For 8 crystals that contain mercury, the bulk modulus and effective electron mass were calculated with AM05. The calculations were done in SIESTA 5.4.2. The table shows the results. The mean atomic mass column was not calculated. It comes from the formula of each crystal.

| crystal | mean atomic mass (u) | bulk modulus (GPa) | electron mass (mₑ) |
|---|---|---|---|
| TiHgN2 (P3m1) | 69.12 | 136 | 0.4 |
| Zn2HgS3 (P3m1) | 71.25 | 65 | 0.1 |
| Zn2CdHgS4 (Cm) | 71.50 | 64 | 0.1 |
| Hg3PbS4 (P-43m) | 117.15 | 61 | 0.4 |
| MgHgS2 (R3m) | 72.25 | 55 | 0.1 |
| Mg3HgSe2S2 (Cmm2) | 61.95 | 52 | 0.2 |
| NaLiHgTe2 (P-4m2) | 97.14 | 33 | 0.1 |
| K4HgAsP (R3m) | 66.13 | 18 | 0.3 |

There is no obvious pattern linking the effective electron mass to the bulk modulus in these data. The table spans values of the bulk modulus from 18 GPa to 136 GPa. The top value is found for TiHgN2. The bottom value is found for K4HgAsP.